## Surface energy and work function of films with (001) faces

Calculated surface energy and work function for 13 films with (001) faces. Method PBE, program Quantum ESPRESSO 7.5.

| crystal | crystal structure | film | surface energy (J/m²) | work function (eV) |
|---|---|---|---|---|
| In2B(001) | Pnnm | 9.5 Å | 0.7 | 4.12 |
| MnB(001) | Pnma | 8.2 Å | 3.3 | 4.82 |
| HfNi(001) | Cmcm | 10.2 Å | 2.0 | 4.05 |
| Al4Ni(001) | I4/m | 7.7 Å | 0.8 | 4.15 |
| TaNb2C3(001) | Immm | 9.5 Å | 2.9 | 3.78 |
| ZrHfN2(001) | I4_1/amd | 6.8 Å | 1.4 | 2.26 |
| ZrHf2C3(001) | Immm | 9.9 Å | 3.6 | 3.53 |
| Ti3Sn(001) | Cmcm | 9.5 Å | 1.6 | 4.25 |
| Al3Ru2(001) | I4/mmm | 21.5 Å | 1.3 | 3.30 |
| LaBi(001) | rock salt | 6.7 Å | 0.4 | 3.73 |
| TiNbN2(001) | I4_1/amd | 4.3 Å | 1.2 | 2.92 |
| IrSi(001) | Pnma | 12.6 Å | 2.2 | 4.78 |
| SiC(001) | rock salt | 12.2 Å | 1.3 | 4.58 |

ZrHf2C3(001) has the highest surface energy in the table, 3.6 J/m². LaBi(001) has the lowest, 0.4 J/m². In this set, work function does not follow surface energy in any clear way. The 3 crystals that contain carbon average 2.6 J/m² in surface energy. The others average 1.5 J/m².